Summary of density of states near the Fermi level, surface energy and work function in films with (110) faces

The table lists the density of states near the Fermi level, surface energy and work function of 11 films with (110) faces, calculated with PBE in GPAW 26.7.0.

```
crystal      crystal structure    film  DOS within 0.2 eV of the Fermi level (states/eV per atom)  surface energy (J/m²)  work function (eV)
VB(110)              rock salt  10.6 Å                                                        0.7                   3.91                4.23
Mo(110)                    bcc   4.4 Å                                                        1.1                   2.71                4.38
Mo6C5(110)                C2/m   4.4 Å                                                        0.8                   2.18                3.93
AlCo(110)            CsCl type  16.1 Å                                                        0.5                   2.11                4.86
NbC(110)           zinc blende   8.6 Å                                                        0.4                   1.95                3.94
FeN(110)           zinc blende   7.5 Å                                                        0.6                   1.43                5.04
AlNiCu(110)       half-Heusler   9.9 Å                                                        0.5                   1.23                4.34
Sc2BC2(110)             I4/mmm   4.7 Å                                                        0.5                   1.22                3.05
YCu(110)             CsCl type  12.3 Å                                                        0.8                   1.07                3.26
LaC2(110)               I4/mmm  14.0 Å                                                        0.3                   0.54                2.41
NaIn(110)            CsCl type  13.4 Å                                                        0.5                   0.30                2.94
```

Crystals with a larger work function tend to have a higher surface energy as well. Compare FeN(110) and VB(110): FeN(110) has the larger work function, 5.04 eV against 4.23 eV, yet its surface energy of 1.43 J/m² is lower than the 3.91 J/m² found for VB(110). In this set, the work function is largest for FeN(110) (5.04 eV) and smallest for LaC2(110) (2.41 eV).